## Films with (100) faces compared by work function and density of states near the Fermi level

Values: work function and density of states near the Fermi level of 11 films with (100) faces, obtained from PBE calculations run in GPAW 26.7.0.

```
crystal       crystal structure    film  work function (eV)  DOS within 0.2 eV of the Fermi level (states/eV per atom)
Si3GeC2(100)              I-4m2   9.8 Å               4.493                                                       0.14
PdGe(100)                  Pnma   8.8 Å               4.547                                                       0.35
TiAl4Cu(100)             P4/nmm   8.1 Å               3.677                                                       0.52
Mo3B2(100)               P4/mbm  12.1 Å               4.423                                                       0.57
TiNiGe2(100)             Pmn2_1   9.8 Å               4.256                                                       0.57
FeMoAs2(100)             Pmn2_1   5.0 Å               4.871                                                       0.59
CoPtGe2(100)             Pmn2_1   5.4 Å               4.649                                                       0.71
TiMoSi2(100)             Pmn2_1   7.9 Å               4.291                                                       0.73
AuPd(100)                P4/nmm   8.6 Å               4.984                                                       1.00
Ca6MgAu(100)               C2/m  11.8 Å               2.772                                                       1.03
CoNiSi(100)              Pmn2_1   3.7 Å               4.714                                                       1.47
```

These data show no clear trend of work function with density of states near the Fermi level. The largest work function belongs to AuPd(100) (4.984 eV), the smallest to Ca6MgAu(100) (2.772 eV).